Below are calculated volume per atom, Young's modulus and elastic constant C44 for 7 crystals that contain nitrogen. The calculations used PBEsol and ran in the unnamed code.

```
crystal    structure  volume per atom (Å³)  Young's modulus (GPa)  C44 (GPa)
NbVN2            P-6                  9.55                  574.4        244
ZrTiMo2N4       P3m1                 10.23                  489.7        195
HfSi5N8         R-3m                  9.17                  460.3        179
ZrTi2NbN4        R3m                 10.22                  432.5        218
TiAlCN           R3m                  9.33                  406.6        134
AlGaPN           R3m                 15.16                  151.7         51
ScIn5N6         P3m1                 15.23                  139.1         48
```

The Young's modulus and the elastic constant C44 tend to rise together. Where the Young's modulus is higher, the elastic constant C44 is usually higher too. ZrTiMo2N4 and ZrTi2NbN4 go against the trend. The Young's modulus is 489.7 GPa for ZrTiMo2N4 and 432.5 GPa for ZrTi2NbN4. But the elastic constant C44 is 195 GPa for ZrTiMo2N4 and 218 GPa for ZrTi2NbN4, so it is lower for ZrTiMo2N4. At the top for elastic constant C44 stands NbVN2, with 244 GPa. At the bottom stands ScIn5N6, with 48 GPa.